**Crystals of two elements: band gaps**

Calculated band gaps of 8 crystals of two elements (G0W0@LDA, ABINIT). Before these calculations, each structure was relaxed with PBEsol. The formula alone gives the mean atomic mass. It is not a calculated result.

| crystal | structure | mean atomic mass (u) | band gap (eV) |
|---|---|---|---|
| AgH | wurtzite | 54 | 1.428 |
| AgCl | CsCl type | 72 | 1.928 |
| TiO2 | fluorite | 27 | 2.299 |
| AgCl | wurtzite | 72 | 2.585 |
| MgS | rock salt | 28 | 4.317 |
| CaCl2 | fluorite | 37 | 7.561 |
| SrCl2 | fluorite | 53 | 7.706 |
| BaCl2 | fluorite | 69 | 7.832 |

Across the table, band gap and mean atomic mass vary without a clear relation. For the 3 crystals that contain silver, the band gap averages 1.980 eV. The remaining crystals average 5.943 eV.